Here we look at 9 crystals that contain iron. Their maximum atomic spin moments were calculated with PBEsol, using Quantum ESPRESSO, and are given in the table. We did not relax the structures in this step. They had already been relaxed with PBE. Unlike the other columns, the mean atomic mass is taken from the formula and not from the calculations.

| crystal | mean atomic mass (u) | max. spin moment of an atom (μB) |
|---|---|---|
| FeNi9PdPt (P4mm) | 73.8 | 2.9 |
| LaYFe2O6 (P4/mmm) | 43.5 | 2.4 |
| Fe2Ni2PdPt3 (Pmm2) | 115.1 | 3.2 |
| Fe2Pd (I4/mmm) | 72.7 | 2.9 |
| Fe2CoPt3Rh2 (Pmm2) | 120.2 | 3.2 |
| FePt (P4/mmm) | 125.5 | 3.0 |
| KFeTe2 (C2/c) | 87.5 | 2.9 |
| Fe4Ni (I4/mmm) | 56.4 | 2.8 |
| Fe5Ni3 (Cmmm) | 56.9 | 2.7 |

In general, the mean atomic mass and the maximum atomic spin moment go up together, although not in every case. One case that goes against this is FePt compared with Fe2Ni2PdPt3. With a mean atomic mass of 125.5 u against 115.1 u, FePt has the higher mean atomic mass, but its maximum atomic spin moment of 3.0 μB is smaller than the 3.2 μB of Fe2Ni2PdPt3.